**Crystals that contain zirconium: elastic constant C33, volume per atom, longitudinal speed of sound and formation energy**

The following table gives the elastic constant C33, volume per atom, longitudinal speed of sound and formation energy for 16 crystals that contain zirconium. Every entry is the result of a SevenNet-0 calculation performed with SevenNet.

| crystal | structure | C33 (GPa) | volume per atom (Å³) | longitudinal speed of sound (km/s) | formation energy (eV/atom) |
|---|---|---|---|---|---|
| ZrTiN2 | P4/mmm | 550.5 | 11.1 | 8.23 | -1.6881 |
| ZrMo3N4 | P-3m1 | 775.1 | 10.6 | 7.60 | -0.6745 |
| ZrHfTi2N4 | P4mm | 436.8 | 10.9 | 7.55 | -1.7650 |
| Zr3Nb2N5 | R-3m | 363.3 | 11.8 | 7.32 | -1.4069 |
| KLaZr2O6 | P4/mmm | 316.1 | 14.6 | 7.12 | -3.1679 |
| ZrHfTiN3 | I4mm | 466.1 | 11.3 | 7.01 | -1.7555 |
| ZrWN2 | P-3m1 | 691.6 | 11.0 | 6.57 | -0.8245 |
| Zr3Hf2N5 | I4/mmm | 472.0 | 12.1 | 6.46 | -1.7416 |
| Sr2ZrHfO6 | P4mm | 222.3 | 14.6 | 6.19 | -3.3122 |
| ZrCoNiSi2 | I-4m2 | 261.6 | 13.7 | 6.06 | -0.8193 |
| Zr2SeN | R-3m | 301.7 | 16.3 | 5.82 | -1.4623 |
| Zr2TeN | P4/mmm | 370.6 | 19.2 | 5.65 | -0.3347 |
| ZrHf3WMoN6 | R3 | 600.7 | 11.2 | 5.64 | -1.0614 |
| Zr3HfS8 | I-42m | 154.6 | 20.7 | 5.44 | -1.3913 |
| Zr3Ga2Cu4 | P-62m | 163.7 | 16.2 | 4.81 | -0.3294 |
| ZrHfGe2 | P4/mmm | 228.1 | 20.5 | 4.18 | -0.6693 |

The highest elastic constant C33 in the table belongs to ZrMo3N4 and the lowest to Zr3HfS8. Looking down the table, I see that the crystals with a larger volume per atom mostly show a lower elastic constant C33. Consider Zr2TeN and ZrCoNiSi2. The volume per atom is 19.2 Å³ for Zr2TeN and 13.7 Å³ for ZrCoNiSi2, so Zr2TeN has the larger volume per atom. Its elastic constant C33, however, is higher: 370.6 GPa, as against 261.6 GPa. Among the crystals that contain nitrogen, of which there are 10, the elastic constant C33 averages 502.8 GPa, while among the rest it averages 224.4 GPa.